This table gives density of states near the Fermi level and maximum atomic spin moment for 15 films with (110) faces that contain nickel, all values calculated with PBE in FLEUR. Structures had previously been relaxed with PBEsol.

| crystal | crystal structure | film | DOS within 0.2 eV of the Fermi level (states/eV per atom) | max. spin moment of an atom (μB) |
|---|---|---|---|---|
| Mg3Ni2O5(110) | – | 7 Å, Ni at the surface | 0.35 | 1.5 |
| Fe2Ni3Ru(110) | – | 10 Å, Ru at the surface | 1.11 | 2.6 |
| Fe3Ni5Cu2(110) | – | 9 Å, Cu at the surface | 0.80 | 2.7 |
| Fe3Ni(110) | Fm-3m | 7.9 Å | 1.05 | 2.8 |
| FeNi2SiGe2(110) | – | 8 Å, Fe at the surface | 0.56 | 2.9 |
| FeNi(110) | P4/mmm | 7.0 Å | 1.06 | 3.0 |
| Fe2CoNi(110) | – | 8 Å, Ni at the surface | 0.87 | 3.0 |
| AlFeNi2(110) | – | 8 Å, Fe at the surface | 0.87 | 3.0 |
| FeNiPt2(110) | Pmmm | 8.6 Å | 1.08 | 3.1 |
| MnCoNiPd(110) | – | 8 Å, Co at the surface | 1.03 | 3.4 |
| Mn2Ni5W3(110) | – | 9 Å, Mn at the surface | 0.97 | 3.5 |
| MnNi(110) | CsCl type | 6.1 Å | 0.78 | 3.6 |
| MnInNi2(110) | Heusler | 8.4 Å | 0.68 | 3.7 |
| MnNi2Sb(110) | Heusler | 6.3 Å | 0.71 | 3.7 |
| Mn2NiPd(110) | – | 8 Å, Mn at the surface | 0.55 | 3.8 |

The table shows no clear relation between maximum atomic spin moment and density of states near the Fermi level. Mn2NiPd(110) has the largest maximum atomic spin moment in the table, at 3.8 μB, and Mg3Ni2O5(110) the smallest, at 1.5 μB.